Table of mean nearest-neighbour distance and density for crystals that contain gallium

Calculated with r2SCAN in VASP, the mean nearest-neighbour distance and density of 12 crystals that contain gallium are collected in the table below. Unlike the other columns, the mean atomic mass comes directly from the formula.

| crystal | structure | mean nearest-neighbour distance (Å) | mean atomic mass (u) | density (g/cm³) |
|---|---|---|---|---|
| Ga4In3Sb2As5 | R3m | 2.56 | 89 | 5.45 |
| Ga2BiSe4 | P4/nnc | 2.50 | 95 | 5.64 |
| Ga2In2As3P | P3m1 | 2.49 | 78 | 5.20 |
| Ga5SbAs4 | R3m | 2.47 | 77 | 5.34 |
| AlGa2In2As4P | Cm | 2.46 | 73 | 4.95 |
| Ga4In2SbAs3P2 | P1 | 2.44 | 76 | 5.16 |
| AlGa4AsP4 | Cm | 2.37 | 50 | 4.04 |
| Ga4AsP3 | Pm | 2.37 | 56 | 4.45 |
| Sc3GaN4 | Cmmm | 2.20 | 33 | 4.91 |
| Sc3Ga2InN6 | C2/c | 2.18 | 39 | 5.94 |
| GaAlN2 | P-4m2 | 1.91 | 31 | 4.75 |
| MgGa2O4 | I4/mmm | 1.81 | 33 | 5.17 |

Of all entries, Ga4In3Sb2As5 has the largest mean nearest-neighbour distance, at 2.56 Å, and MgGa2O4 the smallest, at 1.81 Å. The table shows a tendency for a larger mean nearest-neighbour distance to go along with a higher mean atomic mass. Ga4In3Sb2As5 and Ga2BiSe4 go against this tendency. The mean nearest-neighbour distance of Ga4In3Sb2As5 is larger (2.56 Å against 2.50 Å), but its mean atomic mass is lower (89 u against 95 u).

It remains open from these calculations whether each crystal can be made. Several of them exist only on paper.